**Crystals of space group Pnnm: lattice parameter c, Drude plasma energy and lattice parameter b**

Calculation setup: PBEsol, code unnamed. The table gives lattice parameter c, Drude plasma energy and lattice parameter b for 8 crystals of space group Pnnm.

```
crystal,c (Å),Drude plasma energy (eV),b (Å)
Ta2C,3.05,3.384,5.4676
PtSn2,3.40,5.947,6.5167
PtSi2,2.79,4.124,6.0204
Nb2C,3.06,4.080,5.4705
Pt2B,3.26,5.641,5.5821
Mo2C,3.00,6.086,5.2038
PtGe2,2.91,4.320,6.2220
W2C,3.01,6.340,5.2369
```

Of all entries, W2C has the highest Drude plasma energy, at 6.340 eV. Ta2C has the lowest, at 3.384 eV. In this set, lattice parameter b does not follow Drude plasma energy in any clear way. For PtSi2 4.124 eV, PtGe2 4.320 eV, PtSn2 5.947 eV, where one element moves down its group, each step gives a larger value of Drude plasma energy.